This entry records density of states near the Fermi level and maximum shift of a host atom for 8 tantalum vacancies. None of the values are measured: each comes from an r2SCAN calculation in VASP.

```
crystal   crystal structure                                      defect  DOS within 0.4 eV of the Fermi level (states/eV per atom)  max. shift of a host atom (Å)
Ta2C              CdI2 type                Ta vacancy, cell of 26 atoms                                                        0.4                          0.087
Ta2VC3                P-3m1                Ta vacancy, cell of 23 atoms                                                        0.3                          0.147
Ta3NbC4              I4/mmm  Ta vacancy (site 2 of 2), cell of 31 atoms                                                        0.3                          0.094
Ta2NbC3               P-6m2  Ta vacancy (site 1 of 3), cell of 35 atoms                                                        0.3                          0.124
ScTaC2                 Pmmn                Ta vacancy, cell of 31 atoms                                                        0.3                          0.155
TaNbC2                 R-3m                Ta vacancy, cell of 27 atoms                                                        0.3                          0.131
Ta2WMoN4               P3m1  Ta vacancy (site 2 of 2), cell of 31 atoms                                                        0.2                          0.110
HfTaC2                 R-3m                Ta vacancy, cell of 31 atoms                                                        0.2                          0.075
```

Sorting by density of states near the Fermi level does not bring the maximum shift of a host atom into any recognisable order here. Of the crystals listed, the Ta vacancy in ScTaC2 has the largest maximum shift of a host atom, at 0.155 Å, whilst the Ta vacancy in HfTaC2 has the smallest, at 0.075 Å.